Maximum zone-centre phonon frequency without LO shift, transverse speed of sound, longitudinal speed of sound and Poisson's ratio for a set of crystals of two elements

The table below lists the maximum zone-centre phonon frequency without LO shift, transverse speed of sound, longitudinal speed of sound and Poisson's ratio of 9 crystals of two elements, as calculated with RPBE in VASP.

```
crystal             max. phonon at Γ, no LO shift (cm⁻¹)  transverse speed of sound (km/s)  longitudinal speed of sound (km/s)  Poisson's ratio
InSb (zinc blende)                                   158                             1.884                                 3.3            0.262
RuSi (CsCl type)                                     216                             3.522                                 6.8            0.317
RuSb2 (Pnnm)                                         227                             2.956                                 4.9            0.221
RuAs2 (Pnnm)                                         287                             3.584                                 5.9            0.210
LiGa2 (fluorite)                                     380                             1.068                                 2.9            0.424
ZrN (rock salt)                                      464                             4.470                                 7.8            0.252
HfN (rock salt)                                      474                             3.324                                 5.8            0.258
TiN (rock salt)                                      487                             5.768                                 9.7            0.230
SnC (zinc blende)                                    526                             3.576                                 5.9            0.208
```

The transverse speed of sound ranges from 1.068 km/s for LiGa2 to 5.768 km/s for TiN. On the whole, crystals with a higher transverse speed of sound also have a higher longitudinal speed of sound. One exception is RuAs2. Its transverse speed of sound of 3.584 km/s exceeds the 3.522 km/s of RuSi, while its longitudinal speed of sound, at 5.9 km/s, is lower than that of RuSi, at 6.8 km/s. The 3 crystals that contain nitrogen have a mean transverse speed of sound of 4.521 km/s, the others one of 2.765 km/s. Consider the series TiN 5.768 km/s, ZrN 4.470 km/s, HfN 3.324 km/s. Only one element is exchanged, moving down a group, and the transverse speed of sound decreases with every step.